The following table gives calculated lattice parameter a, Fermi velocity, shear modulus and minimum optical phonon frequency for 8 crystals of space group P4/mmm that contain copper. The calculations used HSE06 and were carried out with the unnamed code.

| crystal | a (Å) | mean Fermi velocity (×10⁵ m/s) | shear modulus (GPa) | min. optical phonon at Γ (cm⁻¹) |
|---|---|---|---|---|
| La2CuPd | 3.69 | 4.851 | 17 | 47 |
| La2CdCu | 3.78 | 3.677 | 20 | 72 |
| La2CuAg | 3.76 | 5.775 | 21 | 62 |
| La2CuAu | 3.74 | 6.431 | 24 | 62 |
| NbAlCu2 | 2.83 | 6.362 | 69 | 143 |
| TaAlCu2 | 2.85 | 7.115 | 78 | 133 |
| AlCu2Mo | 2.76 | 8.189 | 86 | 152 |
| AlCu2W | 2.78 | 8.659 | 92 | 132 |

A higher shear modulus goes, for most of the crystals, with a higher Fermi velocity. La2CdCu and La2CuPd run against the tendency: with a shear modulus of 20 GPa against 17 GPa, La2CdCu has the higher shear modulus, whereas its Fermi velocity, 3.677 ×10⁵ m/s against 4.851 ×10⁵ m/s, is lower.

Of the crystals listed, 4 contain lanthanum. Their mean shear modulus is 20 GPa, against 81 GPa for the remainder. AlCu2W shows the highest shear modulus in the set, 92 GPa, while La2CuPd shows the lowest, 17 GPa.